# Calculated minimum direct gap, mean nearest-neighbour distance and layer spacing of sheets that contain tellurium

The table below lists the calculated minimum direct gap, mean nearest-neighbour distance and layer spacing of 10 sheets that contain tellurium. All values were obtained with rev-vdW-DF2 in VASP 6.6.1.

\begin{tabular}{lrrrr}
\hline
crystal & form & minimum direct gap (eV) & mean nearest-neighbour distance (Å) & layer spacing (Å) \\
\hline
SnSb2Te4 & turned 180°, Te over Sb & 0.390 & 3.0764 & 14.0714 \\
BiSbTe3 & 2 layers & 0.481 & 3.0781 & 10.2448 \\
BiSb5Te7Se2 & 2 layers & 0.385 & 2.9883 & 10.1555 \\
Sc2TeSe2 & 2 layers & 0.929 & 2.7389 & 9.6157 \\
Ga2TeSe & 2 layers & 0.803 & 2.5220 & 8.2387 \\
WMoTe3S & 2 layers & 0.747 & 2.5737 & 7.0014 \\
WMoTe2Se2 & 3 layers & 1.103 & 2.6044 & 6.9790 \\
Mo4Te2SeS5 & 2 layers & 0.743 & 2.4692 & 6.6299 \\
GeSnTeS & 2 layers & 0.262 & 2.6577 & 5.9504 \\
Hg4TeSO8 & 2 layers & 1.554 & 1.8242 & 4.6887 \\
\hline
\end{tabular}

As a rule, though not without exceptions, a larger layer spacing goes along with a larger mean nearest-neighbour distance in this set. Compare Ga2TeSe with GeSnTeS. The layer spacing is larger for Ga2TeSe (8.2387 Å against 5.9504 Å), but the mean nearest-neighbour distance of Ga2TeSe is smaller (2.5220 Å against 2.6577 Å). Of the entries, 3 crystals contain antimony, and their mean layer spacing is 11.4906 Å, whereas the remaining crystals average 7.0148 Å.